### Calculated maximum atomic spin moment and formation energy of crystals that contain manganese

This table collects calculated maximum atomic spin moment and formation energy for 8 crystals that contain manganese. The calculations were carried out in GPAW with PBEsol. It should be said that the mean atomic mass is taken from the formula and is not an output of the calculations.

| crystal | structure | mean atomic mass (u) | max. spin moment of an atom (μB) | formation energy (eV/atom) |
|---|---|---|---|---|
| Mn3FeSi4 | R3 | 41.62 | 0.8 | -0.557 |
| NbMnB | Fmmm | 52.88 | 0.8 | -0.271 |
| V3Mn3SnPb | P-6m2 | 80.44 | 1.2 | 0.116 |
| MnZn13 | C2/m | 64.63 | 1.5 | -0.017 |
| MnBe12 | I4/mmm | 12.54 | 1.6 | -0.052 |
| Mn2Co3Ni3 | Pmm2 | 57.84 | 2.3 | 0.002 |
| Mn2TeSe | C222 | 79.11 | 3.9 | -0.099 |
| MnSnO3 | R3c | 44.33 | 4.2 | -1.514 |

Knowing the formation energy of a crystal in this table does not say much about its maximum atomic spin moment.